Let's start with the table. It holds the mean nearest-neighbour distance and formation energy of 11 crystals that contain tantalum, all computed with PBEsol in SIESTA 5.4.2.

```
crystal     structure  mean nearest-neighbour distance (Å)  formation energy (eV/atom)
TaMo7          P4/mmm                               2.7248                      -0.068
HfTa2C3          Cmcm                               2.2287                      -0.860
LuScTa2Se8         Cm                               2.5067                      -0.918
Ta2W3CN4           Cm                               2.1846                      -0.925
Ba3SrTa2O9      P-3m1                               2.1755                      -3.232
ScTaPb2O6        Amm2                               2.0667                      -2.522
TaNbP2O10        P4mm                               1.6240                      -2.537
TaNbV2O10          Pm                               1.7791                      -2.618
Sr2ScTaO6         R-3                               2.1067                      -3.457
HfTaO4        P-42_1m                               2.0299                      -3.145
LaTaCoAu         Amm2                               2.6386                       0.082
```

If you sort by mean nearest-neighbour distance, the formation energy tends to climb along with it. It is a tendency, not a strict rule. One pair that breaks the pattern is Sr2ScTaO6 and TaNbP2O10. The mean nearest-neighbour distance of Sr2ScTaO6 is 2.1067 Å and that of TaNbP2O10 is 1.6240 Å, yet the formation energy of Sr2ScTaO6, -3.457 eV/atom, is lower than the -2.537 eV/atom of TaNbP2O10.

There is a further exception when you compare Ba3SrTa2O9 with ScTaPb2O6. The mean nearest-neighbour distance of Ba3SrTa2O9 is larger (2.1755 Å versus 2.0667 Å). Its formation energy is nevertheless lower, -3.232 eV/atom against -2.522 eV/atom for ScTaPb2O6. Take Ta2W3CN4 and Ba3SrTa2O9, with mean nearest-neighbour distance values of 2.1846 Å and 2.1755 Å. Those are nearly the same, but the formation energy comes out as -0.925 eV/atom for Ta2W3CN4 and -3.232 eV/atom for Ba3SrTa2O9. The mean nearest-neighbour distance spans from 1.6240 Å for TaNbP2O10 up to 2.7248 Å for TaMo7.